### Calculated work function and density of states near the Fermi level of films that contain oxygen

I calculated the work function and density of states near the Fermi level of 11 films that contain oxygen with PBEsol in GPAW 26.7.0 and list the results in the table below. The structures used here had been relaxed beforehand with PBE, a different method.

| crystal | crystal structure | film | work function (eV) | DOS within 0.2 eV of the Fermi level (states/eV per atom) |
|---|---|---|---|---|
| Zr3SO2(110) | – | 8 Å, O at the surface | 2.7 | 0.92 |
| MnO(110) | – | 9 Å, Mn at the surface | 3.6 | 0.58 |
| Cu4SeO3(101) | – | 10 Å, Se at the surface | 4.8 | 0.48 |
| LiO2(001) | Pnnm | 6.6 Å | 4.8 | 0.78 |
| Ir2SeO3(100) | – | 9 Å, Se at the surface | 5.0 | 0.64 |
| TaMoO4(001) | P2_1/c | 5.0 Å | 5.3 | 0.54 |
| Ir2SO3(100) | – | 9 Å, S at the surface | 5.4 | 0.52 |
| MgCu2O3(010) | Pmmn | 9.5 Å | 5.5 | 0.47 |
| VO2(100) | P4_2/mnm | 11.5 Å | 5.9 | 0.48 |
| IrO2(100) | – | 9 Å, O at the surface | 6.3 | 0.75 |
| Hf3O8(010) | Cmmm | 5.6 Å | 6.6 | 1.06 |

In terms of work function, Hf3O8(010) (6.6 eV) and Zr3SO2(110) (2.7 eV) mark the two ends of the set. In these data, knowing the work function of a crystal says little about its density of states near the Fermi level.